Below are formation energies of 13 crystals that contain cobalt, calculated with PBE using VASP. The mean atomic mass is not a calculated result. It follows from the formula.

| crystal | structure | mean atomic mass (u) | formation energy (eV/atom) |
|---|---|---|---|
| Nd6Co6As17 | I-43m | 86 | -0.61 |
| Er4Ga16Co3 | P4/mmm | 85 | -0.50 |
| Fe2Co3NiP4 | Pmm2 | 47 | -0.49 |
| VCoSi2 | Pmmm | 42 | -0.34 |
| TiNbAl2Co4 | P-4m2 | 54 | -0.30 |
| DyCo2Ni | R-3m | 85 | -0.26 |
| Zr6Zn16Co6Cu | Fm-3m | 69 | -0.21 |
| La2ZrCo10Ni6 | R3m | 69 | -0.12 |
| Er2Ta3Mn2Co12 | R-3m | 89 | -0.04 |
| Al2Co2Cu | R-3m | 47 | 0.02 |
| Nd2Co4Ni3C3 | P6/mmm | 61 | 0.04 |
| TaNb6Co6C8 | P6/m | 57 | 0.10 |
| Na2Co3Au | P6_3/mmc | 70 | 0.28 |

The formation energy is highest for Na2Co3Au and lowest for Nd6Co6As17, at 0.28 eV/atom and -0.61 eV/atom respectively. The mean atomic mass and the formation energy of these crystals vary independently, as far as the table shows. The mean atomic mass barely separates La2ZrCo10Ni6 (69 u) from Na2Co3Au (70 u), whereas the formation energy does: -0.12 eV/atom against 0.28 eV/atom.